**Calculated mean nearest-neighbour distance and density of crystals of four elements**

Below are 14 crystals of four elements. For each one the mean nearest-neighbour distance and density were calculated with PET-OMat-S, using UPET 0.3.1.

| crystal | structure | mean nearest-neighbour distance (Å) | density (g/cm³) |
|---|---|---|---|
| Sn2Pb6Te3Se5 | Pm | 3.052 | 7.398 |
| FeCoNiCu | Pmn2_1 | 2.488 | 8.729 |
| Ta3Nb3CN5 | P4mm | 2.212 | 11.356 |
| Y3AlInN5 | R3m | 2.339 | 6.059 |
| In2Ni4CuAg | Pm | 2.590 | 9.354 |
| ZrMo2CN2 | I4/mmm | 2.147 | 8.131 |
| MgSc4ZnSe8 | F-43m | 2.588 | 4.305 |
| ZrTa2IrSi4 | Pm | 2.517 | 10.083 |
| ZnNiAuPd | P4_222 | 2.634 | 12.325 |
| RbYV2O6 | P4/mmm | 2.088 | 5.215 |
| Al6SbAsP4 | Cm | 2.413 | 2.950 |
| Si6Ge7Pb2C | P3m1 | 2.379 | 5.040 |
| AlSbAsN | P3m1 | 2.160 | 4.722 |
| Li2WSnS6 | R3 | 2.395 | 3.807 |

Compare the mean nearest-neighbour distance with the density. No clear pattern appears. ZnNiAuPd has the highest density in the table, 12.325 g/cm³. The lowest density belongs to Al6SbAsP4, with 2.950 g/cm³.